### Crystals that contain arsenic: density and Young's modulus

We calculate the density and Young's modulus of 6 crystals that contain arsenic. We use GFN1-xTB and run the calculations in tblite. The table below shows the results. The column of mean atomic mass needs no calculation. The formula determines it.

```
crystal       structure  density (g/cm³)  mean atomic mass (u)  Young's modulus (GPa)
Al3As2P          C222_1              3.4                 43.63                     83
Ga4SbAs2P            Cm              4.9                 72.68                     75
AlGa5As6             R3              4.8                 68.76                     75
Al2Ga2SbAs2P         Cm              4.4                 62.00                     73
GaAs               R-3m              4.7                 72.32                     65
In6AsP5            C222              4.7                 76.56                     63
```

At the top of the Young's modulus scale stands Al3As2P, with 83 GPa. At the bottom stands In6AsP5, with 63 GPa. The table shows a trend. The mean atomic mass is usually lower in crystals whose Young's modulus is higher. Al2Ga2SbAs2P has a Young's modulus of 73 GPa and a mean atomic mass of 62.00 u. Ga4SbAs2P has a higher Young's modulus, 75 GPa. Its mean atomic mass, 72.68 u, is nonetheless higher. This pair goes against the trend. The mean Young's modulus is 77 GPa for the 3 crystals that contain aluminium and 68 GPa for all others.